Here are the calculated density of states near the Fermi level, distance to the site's neighbours and change in volume per atom for 6 point defects in crystals that contain cobalt, obtained with AM05 in VASP.

```json
[
  {"crystal": "CoNiSi4", "crystal structure": "R-3m", "defect": "6.25% Ge", "DOS within 0.4 eV of the Fermi level (states/eV per atom)": 0.200, "mean distance to neighbours (Å)": 2.34, "change in volume (%)": 1.0},
  {"crystal": "CoSi2", "crystal structure": "fluorite", "defect": "Cu-doped, cell of 24 atoms", "DOS within 0.4 eV of the Fermi level (states/eV per atom)": 0.270, "mean distance to neighbours (Å)": 2.37, "change in volume (%)": 1.1},
  {"crystal": "Ga4FeCo3", "crystal structure": "P4/mmm", "defect": "25% Al", "DOS within 0.4 eV of the Fermi level (states/eV per atom)": 0.673, "mean distance to neighbours (Å)": 2.46, "change in volume (%)": -0.2},
  {"crystal": "FeCo2Ni", "crystal structure": "P4/mmm", "defect": "25% Zn", "DOS within 0.4 eV of the Fermi level (states/eV per atom)": 1.105, "mean distance to neighbours (Å)": 2.48, "change in volume (%)": 0.8},
  {"crystal": "CoRu2Mo", "crystal structure": "P4/mmm", "defect": "25% Ti", "DOS within 0.4 eV of the Fermi level (states/eV per atom)": 0.939, "mean distance to neighbours (Å)": 2.64, "change in volume (%)": -0.2},
  {"crystal": "Al2CoCu", "crystal structure": "P4/mmm", "defect": "25% Mn", "DOS within 0.4 eV of the Fermi level (states/eV per atom)": 0.481, "mean distance to neighbours (Å)": 2.66, "change in volume (%)": -0.5}
]
```

Cu-doped CoSi2 has the largest change in volume per atom in the table (1.1 %). The smallest change in volume per atom belongs to Al2CoCu with 25% Mn (-0.5 %). Crystals with a larger distance to the site's neighbours mostly have a smaller change in volume per atom, though not without exceptions. Not every pair follows the tendency. Cu-doped CoSi2 has a larger distance to the site's neighbours than CoNiSi4 with 6.25% Ge (2.37 Å against 2.34 Å), yet its change in volume per atom of 1.1 % is larger than the 1.0 % of CoNiSi4 with 6.25% Ge.